Calculated formation energy, mean nearest-neighbour distance and density of states near the Fermi level of crystals that contain aluminium

For 9 crystals that contain aluminium I computed the formation energy, mean nearest-neighbour distance and density of states near the Fermi level with LDA. The calculations were carried out in GPAW 26.7.0, and the table summarizes the results.

| crystal | formation energy (eV/atom) | mean nearest-neighbour distance (Å) | DOS within 0.2 eV of the Fermi level (states/eV per atom) |
|---|---|---|---|
| HfAlAu2 (Heusler) | -0.585 | 2.81 | 0.304 |
| Al7Cu (Fm-3m) | -0.017 | 2.77 | 0.306 |
| Al6CuAg (P4/mmm) | -0.008 | 2.73 | 0.353 |
| MnAl3 (Cu3Au type) | -0.092 | 2.67 | 0.559 |
| NbAlIr2 (P4/mmm) | -0.789 | 2.62 | 0.454 |
| Ta4Al3 (P6/mmm) | -0.188 | 2.61 | 0.821 |
| Al4CoNi2Ag (P4/mmm) | -0.486 | 2.48 | 0.490 |
| AlNi (P6/mmm) | -0.564 | 2.41 | 0.367 |
| Al2CoRu (P2_1) | -0.453 | 2.39 | 0.791 |

Of the crystals in the table, Al6CuAg has the highest formation energy, -0.008 eV/atom, and NbAlIr2 has the lowest, -0.789 eV/atom. The mean nearest-neighbour distance and the formation energy show no consistent relation across these crystals. I find a clear difference in formation energy between NbAlIr2 and Ta4Al3, -0.789 eV/atom against -0.188 eV/atom, even though their mean nearest-neighbour distances are close at 2.62 Å and 2.61 Å.